A survey of crystals of space group Pmm2: computed band gaps

Gathered in the table are 7 crystals of space group Pmm2, together with their band gaps as calculated with VASP using revTPSS. Structural relaxation preceded the calculations and was performed with PBE. Only the mean atomic mass is independent of the calculations, being determined by the formula alone.

| crystal | band gap (eV) | mean atomic mass (u) |
|---|---|---|
| Ca2TiSnO6 | 2.8 | 34.3 |
| Zn3Cd | 0.0 | 77.1 |
| Sr2TiSnO6 | 2.5 | 43.8 |
| Zn3In | 0.0 | 77.7 |
| Co2Ni2PdPt3 | 0.0 | 115.9 |
| ZnCd3S4 | 1.3 | 66.4 |
| Ba2TiSnO6 | 1.8 | 53.7 |

The band gap drops at each step through Ca2TiSnO6 2.8 eV, Sr2TiSnO6 2.5 eV, Ba2TiSnO6 1.8 eV, a series in which only one element moves down its group. Taken together, the entries show the mean atomic mass falling as the band gap grows in most cases, so that a larger band gap mostly goes with a lower mean atomic mass.